For 9 crystals that contain silicon we calculated the Debye temperature, estimated Vickers hardness and band gap with LDA, using CP2K 2026.2, and the results are collected in the following table.

```
crystal   structure  elastic Debye temperature (K)  estimated Vickers hardness (GPa)  band gap (eV)
Si3GeSn2       Imm2                            357                               6.7           0.00
SiGe2Sn        Pmm2                            345                               7.0           0.00
Si3Sn          C2/m                            439                               8.0           0.24
Si3Ge4Sn      P-43m                            399                               8.1           0.44
SiGe9           R3m                            390                               8.6           0.41
SiGe3         P-4m2                            416                               8.9           0.40
Si6SnC          R3m                            540                               9.5           0.00
Si3N4         Fd-3m                           1318                              40.5           3.32
SiC3          P-4m2                           1502                              42.9           1.34
```

The highest Debye temperature belongs to SiC3 (1502 K). The lowest Debye temperature belongs to SiGe2Sn (345 K). The estimated Vickers hardness and the Debye temperature mostly rise together here. SiGe9 and Si3Sn go against this. Although SiGe9 has the higher estimated Vickers hardness of the two, 8.6 GPa against 8.0 GPa, its Debye temperature is lower, 390 K against 439 K.